Computed density of states near the Fermi level and work function across films that contain cobalt

The table below lists the density of states near the Fermi level and work function of 11 films that contain cobalt, calculated with PBEsol in GPAW. Relaxation of the crystal structures had been carried out with LDA beforehand.

```
crystal          crystal structure                     film  DOS within 0.2 eV of the Fermi level (states/eV per atom)  work function (eV)
Fe2CoNi2Pt(100)                  –  12 Å, Pt at the surface                                                       1.12               5.232
AlFe2Co3(110)                    –  12 Å, Al at the surface                                                       0.68               4.704
CoRe3(10-10)              P6_3/mmc                   13.8 Å                                                       0.91               4.848
Al8Co3(100)                   C2/m                   12.1 Å                                                       0.38               4.083
CoAgSb2(10-10)               P-3m1                    3.5 Å                                                       1.17               4.540
CoAuPb4(100)                  I422                   10.3 Å                                                       0.75               3.838
CoSi2(111)                fluorite                   15.3 Å                                                       0.46               5.132
CoSn(10-10)                 P6/mmm                    6.0 Å                                                       0.98               4.167
AlCo(110)                CsCl type                   11.9 Å                                                       0.48               4.968
FeCoNi(100)                      –  12 Å, Co at the surface                                                       1.27               5.198
CoNiSiSn(110)                 P4mm                    6.8 Å                                                       0.68               4.547
```

Sorting by density of states near the Fermi level does not bring the work functions into any recognisable pattern. Of all entries, Fe2CoNi2Pt(100) has the largest work function at 5.232 eV, while CoAuPb4(100) has the smallest at 3.838 eV. Averaged over the 3 crystals that contain iron, the work function is 5.045 eV, against 4.515 eV for the rest.